# Mean nearest-neighbour distance and density of crystals of space group P4_2/mnm

Here are 8 crystals of space group P4_2/mnm, with their mean nearest-neighbour distance and density as calculated with PET-MAD-S 1.6 using UPET. Of all the numbers in the table, only the mean atomic mass is fixed by the formula instead of calculated.

```
crystal,mean atomic mass (u),mean nearest-neighbour distance (Å),density (g/cm³)
AlP,29,2.35,2.23
AlAs,51,2.44,3.52
BeSe,44,2.22,4.06
PbCl2,93,2.89,4.57
SeO2,37,2.04,5.23
ZnO,41,1.94,5.49
CdO,64,2.16,6.30
In2WO6,57,1.97,7.65
```

- By and large, the higher the density, the smaller the mean nearest-neighbour distance.
- The tendency has exceptions, among them PbCl2 and AlP. Although the density of PbCl2 is higher, at 4.57 g/cm³ against 2.23 g/cm³, its mean nearest-neighbour distance is larger: 2.89 Å against 2.35 Å.
- Looking at mean nearest-neighbour distance alone, PbCl2 leads with 2.89 Å, and ZnO trails with 1.94 Å.